Table: work function and surface energy of films with (010) faces

Listed below are the work function and surface energy of 18 films with (010) faces, as calculated with r2SCAN in GPAW.

<table>
<tr><th>crystal</th><th>crystal structure</th><th>film</th><th>work function (eV)</th><th>surface energy (J/m²)</th></tr>
<tr><td>CuAsS(010)</td><td>Pnma</td><td>7.5 Å</td><td>5.2</td><td>0.5</td></tr>
<tr><td>PdSn(010)</td><td>Pnma</td><td>7.9 Å</td><td>4.4</td><td>1.1</td></tr>
<tr><td>RuSb2(010)</td><td>Pnnm</td><td>6.7 Å</td><td>4.9</td><td>1.1</td></tr>
<tr><td>TiNiGe2(010)</td><td>Pmn2_1</td><td>11.5 Å</td><td>4.1</td><td>1.2</td></tr>
<tr><td>TaWO4(010)</td><td>Cmmm</td><td>7.0 Å</td><td>5.3</td><td>1.4</td></tr>
<tr><td>Ti2NbCN2(010)</td><td>Imm2</td><td>6.4 Å</td><td>3.1</td><td>1.6</td></tr>
<tr><td>ZrHfN2(010)</td><td>Pmmn</td><td>4.5 Å</td><td>2.7</td><td>1.6</td></tr>
<tr><td>PdPtSi2(010)</td><td>Pmn2_1</td><td>16.6 Å</td><td>4.9</td><td>1.7</td></tr>
<tr><td>HfTiSiGe(010)</td><td>P2_1/m</td><td>7.4 Å</td><td>3.8</td><td>1.7</td></tr>
<tr><td>NiPdSi2(010)</td><td>Pmn2_1</td><td>10.7 Å</td><td>4.8</td><td>1.8</td></tr>
<tr><td>ZrWSi2(010)</td><td>Pmc2_1</td><td>10.0 Å</td><td>3.5</td><td>1.9</td></tr>
<tr><td>Zr2HfTiO8(010)</td><td>Cmmm</td><td>3.4 Å</td><td>5.7</td><td>2.1</td></tr>
<tr><td>CoPtSi2(010)</td><td>Pmc2_1</td><td>17.7 Å</td><td>4.7</td><td>2.2</td></tr>
<tr><td>TiNiGe(010)</td><td>Pnma</td><td>7.4 Å</td><td>4.5</td><td>2.4</td></tr>
<tr><td>TaNbP2(010)</td><td>Pmm2</td><td>14.9 Å</td><td>4.7</td><td>2.8</td></tr>
<tr><td>NbW(010)</td><td>Cmme</td><td>4.5 Å</td><td>4.5</td><td>2.9</td></tr>
<tr><td>ReW3(010)</td><td>Immm</td><td>4.4 Å</td><td>4.6</td><td>3.1</td></tr>
<tr><td>NbW3(010)</td><td>Cmmm</td><td>4.5 Å</td><td>4.6</td><td>3.1</td></tr>
</table>

If you sort the crystals by surface energy, the work function does not rise or fall in any clear pattern. Of all crystals here, ZrHfN2(010) comes out with the smallest work function, 2.7 eV. At the other end is Zr2HfTiO8(010), with 5.7 eV.